The values in the following table are gap between filled and empty levels, change in volume per atom and distance to the site's neighbours for 12 point defects in crystals that contain oxygen, all computed with r2SCAN in the unnamed code.

```
crystal      crystal structure                      defect  gap between filled and empty levels (eV)  change in volume (%)  mean distance to neighbours (Å)
In2O3                     R-3c   V-doped, cell of 40 atoms                                       0.0                 -1.27                            2.064
CuScO2                P6_3/mmc                       25% P                                       0.0                 11.67                            2.125
VAg3O4                    C2/c   F-doped, cell of 32 atoms                                       0.0                  1.42                            1.829
CaFe2Si4O12                 C2   F-doped, cell of 38 atoms                                       0.0                  1.06                            1.634
GaAgO2                  Pna2_1   S-doped, cell of 32 atoms                                       0.4                  2.79                            2.256
ScTaO4                    P2/c  Ge-doped, cell of 24 atoms                                       0.7                  5.88                            2.357
ZnGa2O4                 spinel  Ge-doped, cell of 28 atoms                                       1.0                  2.99                            2.097
BaSnO3        cubic perovskite  Ge-doped, cell of 40 atoms                                       1.3                 -1.91                            1.961
GaInO3                P6_3/mmc                      25% Al                                       2.3                 -1.36                            1.891
In2Si2O7                  C2/m  Bi-doped, cell of 33 atoms                                       3.6                  1.87                            2.369
TaAlO4                    Pbcn  Nb-doped, cell of 48 atoms                                       3.6                  0.03                            2.005
Sr3V2O8                   R-3m  Nb-doped, cell of 26 atoms                                       4.1                  2.91                            1.834
```

There is no clear link between change in volume per atom and gap between filled and empty levels in this set.